Each row of the table is one of 13 films that contain strontium, and the columns give the electron affinity and mean nearest-neighbour distance. These values were obtained by calculation with PBEsol in Quantum ESPRESSO 7.5.

| crystal | crystal structure | film | electron affinity (eV) | mean nearest-neighbour distance (Å) |
|---|---|---|---|---|
| BaSrHf2O6(100) | I-42m | 5.8 Å | 1.487 | 2.096 |
| SrMoSnO6(11-20) | P312 | 8.0 Å | 5.620 | 1.933 |
| SrCa3O4(11-20) | R-3m | 3.4 Å | 1.403 | 2.159 |
| Sr2Si(010) | Pnma | 10.2 Å | 2.502 | 3.079 |
| CsSrBr3(100) | Pnma | 12.6 Å | 2.548 | 3.066 |
| Sr2ZrTiO6(100) | I4/m | 5.6 Å | 1.814 | 2.003 |
| CsSrCl3(110) | Cmcm | 16.5 Å | 1.916 | 2.927 |
| SrSb2O6(10-11) | P-31m | 7.0 Å | 4.393 | 2.016 |
| SrF2(111) | fluorite | 16.6 Å | 1.238 | 2.478 |
| BaSr4O5(010) | Immm | 10.4 Å | 1.135 | 2.496 |
| SrCuSb(11-20) | P6_3/mmc | 4.5 Å | 2.801 | 2.665 |
| SrZnO2(001) | Pnma | 5.6 Å | 3.202 | 2.004 |
| Ba3Sr2S5(110) | – | 11 Å, Sr at the surface | 2.540 | 3.004 |

Plotting electron affinity against mean nearest-neighbour distance for these crystals would give no clear trend.